The numbers below are calculated, not measured: net spin moments per atom for 13 crystals of space group P-6m2, obtained with PBE in CP2K. The mean atomic mass column needs no calculation at all, since the formula fixes it.

| crystal | mean atomic mass (u) | net moment per atom (μB) |
|---|---|---|
| Fe2CoNi | 57.33 | 1.865 |
| Fe2TeS | 67.84 | 1.241 |
| Mn3Cu3Sn2 | 74.11 | 1.033 |
| YMn6SiGe2Sn3 | 72.92 | 0.949 |
| AlInFe2Cu2 | 63.43 | 0.814 |
| CrWSb2 | 119.84 | 0.737 |
| Fe2BiP | 87.91 | 0.598 |
| Fe2SbP | 66.11 | 0.554 |
| Co2Ni2SiGe | 55.99 | 0.165 |
| NbVC2 | 41.97 | 0.161 |
| MnAl9CdMo | 42.18 | 0.112 |
| NiCu2Te3 | 94.76 | 0.044 |
| Mn4Te3Se | 85.19 | 0.000 |

The net spin moment per atom ranges from 0.000 μB for Mn4Te3Se up to 1.865 μB for Fe2CoNi. There is no clear trend linking net spin moment per atom and mean atomic mass among the entries here. Averaged over the 5 crystals that contain iron, the net spin moment per atom comes to 1.014 μB, compared with 0.400 μB for the remaining ones. Whether every one of these crystals can be made is a separate question that these calculations do not answer. Some exist only on paper.